Here are the distance to the site's neighbours and change in volume per atom of 9 point defects in crystals that contain zirconium, as obtained from MACE-MPA-0 calculations with MACE.

| crystal | crystal structure | defect | mean distance to neighbours (Å) | change in volume (%) |
|---|---|---|---|---|
| Zr5Al2C3 | R-3m | 20% Ta | 2.274 | −4.165 |
| ZrHf3C4 | R-3m | Mo-doped, cell of 32 atoms | 2.282 | −1.326 |
| ZrC | rock salt | O-doped, cell of 32 atoms | 2.413 | −0.450 |
| ZrGa2 | Cmmm | 6.25% Zn | 2.916 | −0.314 |
| Zr3O | P6_322 | N-doped, cell of 24 atoms | 2.266 | 0.004 |
| Zr2NbN3 | P-3m1 | B-doped, cell of 24 atoms | 2.325 | 1.004 |
| Zr2CS | P6_3/mmc | 25% Cl | 2.865 | 1.137 |
| ZrSiO4 | I4_1/a | 25% In | 2.318 | 2.100 |
| Sr2ZrTiO6 | I4/m | 16.7% F | 2.222 | 2.376 |

Zr5Al2C3 with 20% Ta sits at the low end with a change in volume per atom of −4.165 %, and Sr2ZrTiO6 with 16.7% F at the high end with 2.376 %. I could not find a consistent link between the distance to the site's neighbours and the change in volume per atom in these data. The mean change in volume per atom is −1.201 % among the 4 crystals that contain carbon and 1.034 % among the others. Zr5Al2C3 with 20% Ta and N-doped Zr3O have nearly the same distance to the site's neighbours (2.274 Å and 2.266 Å), but clearly different changes in volume per atom: −4.165 % and 0.004 %.